## The band gap and effective electron mass of crystals that contain sulfur from calculation

Listed in the table are the band gap and effective electron mass of 9 crystals that contain sulfur, computed with PBEsol using the ABINIT 10.8.3 code. The structures themselves come from an earlier relaxation with PBE, not from the method used for the properties. The mean atomic mass in the table is not a calculated result. It follows directly from the chemical formula.

| crystal | structure | mean atomic mass (u) | band gap (eV) | electron mass (mₑ) |
|---|---|---|---|---|
| Li4ZrS3O | Cmc2_1 | 25.7 | 2.561 | 1.72 |
| Rb2PtS2 | Immm | 86.0 | 1.072 | 0.69 |
| ZnPb2Se2S | I-4m2 | 111.6 | 0.744 | 0.53 |
| ZrSO | P4/nmm | 46.4 | 0.691 | 0.42 |
| SnPbTeS | Pm | 121.4 | 0.404 | 0.41 |
| Mg2ZnSe2S | I-4m2 | 50.7 | 1.915 | 0.17 |
| Zn4CdS5 | I-4m2 | 53.4 | 1.536 | 0.15 |
| Zn2SeS | P-4m2 | 60.4 | 1.355 | 0.12 |
| ZnCd2Se2S | I-4m2 | 80.0 | 0.634 | 0.07 |

The band gap is largest for Li4ZrS3O (2.561 eV) and smallest for SnPbTeS (0.404 eV). Crystals with a larger band gap tend to have a lower mean atomic mass, although the trend is not strict. Look at Zn2SeS and ZrSO to see that the rule is not strict: Zn2SeS has a larger band gap (1.355 eV against 0.691 eV), but a higher mean atomic mass (60.4 u against 46.4 u). Comparing ZnPb2Se2S with ZnCd2Se2S gives another counterexample. The band gap of ZnPb2Se2S, at 0.744 eV, is larger than the 0.634 eV of ZnCd2Se2S, whereas its mean atomic mass, at 111.6 u, is higher than the 80.0 u found for ZnCd2Se2S.